**Calculated ionisation energy, band gap and electron affinity for single layers**

For 7 single layers I computed the ionisation energy, band gap and electron affinity using RPBE as implemented in SIESTA 5.4.2. The values are collected below. The geometries come from an earlier relaxation with PBEsol.

| crystal | ionisation energy (eV) | band gap (eV) | electron affinity (eV) |
|---|---|---|---|
| In2Cd2O5 | 7.6 | 1.09 | 6.51 |
| Zn2In2O5 | 8.0 | 1.70 | 6.26 |
| In2Sb4Te9 | 4.7 | 0.16 | 4.51 |
| Ga2Sb4Te9 | 4.4 | 0.25 | 4.20 |
| InS | 6.3 | 2.23 | 4.06 |
| Bi2Sb4Te9 | 4.8 | 0.85 | 3.98 |
| InTe | 5.3 | 1.89 | 3.39 |

On the whole, the ionisation energy is higher where the band gap is larger. InS does not fit this: its band gap is larger than that of Zn2In2O5 (2.23 eV against 1.70 eV), yet its ionisation energy is lower (6.3 eV against 8.0 eV). InTe and In2Cd2O5 are another exception: InTe has the larger band gap (1.89 eV against 1.09 eV), yet its ionisation energy is lower (5.3 eV against 7.6 eV). Of all entries, Zn2In2O5 comes out with the highest ionisation energy (8.0 eV), while Ga2Sb4Te9 has the lowest (4.4 eV).